## Calculated band gaps of crystals of space group Pm

We consider here 7 crystals of space group Pm, whose band gaps were computed with r2SCAN+rVV10 in VASP 6.6.1 and are listed in the table that follows. The geometries used here are those obtained from an earlier relaxation with r2SCAN. The mean atomic mass is not a result of the calculations but follows directly from the chemical formula.

```json
[
  {"crystal": "Bi5Sb3Te12", "mean atomic mass (u)": 147.07, "band gap (eV)": 0.704},
  {"crystal": "Bi5Sb3Se12", "mean atomic mass (u)": 117.89, "band gap (eV)": 1.053},
  {"crystal": "Bi5Sb3S12", "mean atomic mass (u)": 89.74, "band gap (eV)": 1.466},
  {"crystal": "InBSbAs", "mean atomic mass (u)": 80.58, "band gap (eV)": 0.000},
  {"crystal": "Ti3IrSi4", "mean atomic mass (u)": 56.02, "band gap (eV)": 0.000},
  {"crystal": "Fe3CoB4", "mean atomic mass (u)": 33.71, "band gap (eV)": 0.000},
  {"crystal": "GaAl3N4", "mean atomic mass (u)": 25.84, "band gap (eV)": 4.096}
]
```

A steady fall in band gap is seen in the series Bi5Sb3S12 1.466 eV, Bi5Sb3Se12 1.053 eV, Bi5Sb3Te12 0.704 eV, where only one element changes, moving down its group. Knowing the band gap of a crystal in this set would tell one little about its mean atomic mass.